Calculated distance to the site's neighbours and change in volume per atom of point defects in crystals that contain magnesium

In the following table, 10 point defects in crystals that contain magnesium are compared by their distance to the site's neighbours and change in volume per atom, as calculated with SevenNet-0 in SevenNet 0.13.0.

| crystal | crystal structure | defect | mean distance to neighbours (Å) | change in volume (%) |
|---|---|---|---|---|
| MgSnSb2 | R3m | 25% Cu | 2.61 | −4.082 |
| MgZn4O5 | C2/m | Ni-doped, cell of 30 atoms | 2.14 | −0.616 |
| MgTe | wurtzite | Mo-doped, cell of 48 atoms | 2.72 | −0.559 |
| Mg2Zn3O5 | R-3m | 16.7% Cu | 2.25 | 0.128 |
| Mg3CdO4 | P4/mmm | Fe-doped, −2% biaxial strain in the (001) plane, cell of 32 atoms | 2.28 | 0.188 |
| BaMg2Zn2Si3 | P-4m2 | Cs-doped, cell of 32 atoms | 3.49 | 1.093 |
| Mg2Si | antifluorite | Bi-doped, cell of 48 atoms | 2.99 | 1.843 |
| MgCdSeS | Pmm2 | Sb-doped, cell of 24 atoms | 2.78 | 2.415 |
| Sr2MgB2O6 | C2/m | 16.7% Ge | 1.75 | 2.806 |
| Mg2SiO4 | spinel | 25% Ga | 1.88 | 3.292 |

No clear relation between the change in volume per atom and the distance to the site's neighbours is apparent in this table. Of the crystals listed, Cs-doped BaMg2Zn2Si3 has the largest distance to the site's neighbours, at 3.49 Å, and Sr2MgB2O6 with 16.7% Ge has the smallest, at 1.75 Å.